Calculated lattice parameter c and minimum direct gap of crystals of space group P6_3mc that contain carbon

In this experiment the lattice parameter c and minimum direct gap of 8 crystals of space group P6_3mc that contain carbon were computed with PBEsol, and SIESTA was used for all runs. The table collects the results.

\begin{tabular}{lrr}
\hline
crystal & c (Å) & minimum direct gap (eV) \\
\hline
AlInCO & 10.537 & 0.3 \\
ScAlCO & 10.170 & 2.3 \\
NbInC2 & 11.034 & 1.2 \\
TaGaC2 & 10.782 & 1.1 \\
VGaC2 & 10.406 & 0.8 \\
CuCSN & 10.970 & 2.7 \\
SnC & 11.727 & 1.0 \\
NbGaC2 & 10.802 & 0.9 \\
\hline
\end{tabular}

The largest lattice parameter c in this set belongs to SnC (11.727 Å) and the smallest to ScAlCO (10.170 Å). Between the minimum direct gap and the lattice parameter c, no consistent trend can be seen here. It should be kept in mind that some of these crystals exist only on paper, and calculations like these do not show whether they can be made.